# Films with (110) faces that contain nickel: surface energy and maximum atomic spin moment

The table lists the surface energy and maximum atomic spin moment of 12 films with (110) faces that contain nickel. All values were calculated with PBEsol in the unnamed plane-wave code.

| crystal | crystal structure | film | surface energy (J/m²) | max. spin moment of an atom (μB) |
|---|---|---|---|---|
| Ni(110) | fcc | 13.5 Å | 2.725 | 0.78 |
| Ni3Pd(110) | Pmmm | 6.2 Å | 2.017 | 0.84 |
| NiPd(110) | P4/mmm | 7.5 Å | 2.103 | 0.88 |
| CoNiRu2(110) | Pmmm | 8.4 Å | 2.505 | 1.20 |
| CoNiPtRu(110) | P4mm | 7.4 Å | 2.786 | 1.55 |
| CoNiPd2(110) | Pmm2 | 4.3 Å | 1.840 | 2.02 |
| Fe2Co3Ni(110) | Pmm2 | 8.1 Å | 2.492 | 2.74 |
| Fe2CoNi2(110) | I4/mmm | 3.5 Å | 2.736 | 2.83 |
| Fe5Co2Ni3(110) | P2/m | 6.4 Å | 2.857 | 2.86 |
| FeNi2(110) | I4/mmm | 7.0 Å | 2.722 | 2.94 |
| Mn2NiPd(110) | P4/mmm | 8.1 Å | 1.878 | 3.76 |
| DyNiSb(110) | half-Heusler | 4.4 Å | 1.186 | 4.59 |

The surface energy and the maximum atomic spin moment show no clear relation in this table. For Ni(110), the surface energy is 2.725 J/m² and the maximum atomic spin moment is 0.78 μB. For Fe2CoNi2(110), they are 2.736 J/m² and 2.83 μB. So the surface energy matches closely, but the maximum atomic spin moment clearly differs.